# Computed defect formation energy, maximum shift of a host atom and outward shift of the neighbours across barium vacancies

Below are 7 barium vacancies. For each, the table gives defect formation energy, maximum shift of a host atom and outward shift of the neighbours, calculated with PBE in Quantum ESPRESSO 7.5.

| crystal | crystal structure | defect | defect formation energy (eV) | max. shift of a host atom (Å) | mean outward shift of neighbours (Å) |
|---|---|---|---|---|---|
| Ba3C | P6_3/mcm | Ba vacancy, cell of 23 atoms | 1.3 | 0.43 | 0.366 |
| BaCd2Sb2 | P-3m1 | Ba vacancy, cell of 29 atoms | 3.8 | 0.08 | -0.051 |
| Ba2CuSeO2 | P4/mmm | Ba vacancy, cell of 23 atoms | 6.1 | 0.24 | 0.145 |
| Ba2YCu3O7 | Pmmm | Ba vacancy, cell of 25 atoms | 7.2 | 0.20 | 0.044 |
| Ba2YNbO6 | Fm-3m | Ba vacancy, cell of 29 atoms | 8.1 | 0.14 | 0.085 |
| BaSrTi2O6 | P4mm | Ba vacancy, cell of 39 atoms | 8.3 | 0.07 | 0.046 |
| BaF2 | fluorite | Ba vacancy, cell of 23 atoms | 13.3 | 0.31 | 0.307 |

Of all the crystals here, the Ba vacancy in Ba3C has the largest maximum shift of a host atom. Its value is 0.43 Å. The smallest maximum shift of a host atom is that of the Ba vacancy in BaSrTi2O6, 0.07 Å. In most cases, the maximum shift of a host atom is larger when the outward shift of the neighbours is larger. This is a tendency, not a law. Take the Ba vacancy in Ba2YNbO6 and the Ba vacancy in Ba2YCu3O7. The Ba vacancy in Ba2YNbO6 has the larger outward shift of the neighbours, 0.085 Å against 0.044 Å. But its maximum shift of a host atom is smaller, 0.14 Å against 0.20 Å.

For these defects, the charge is zero. Their energies are given for exchange of atoms with the pure elements.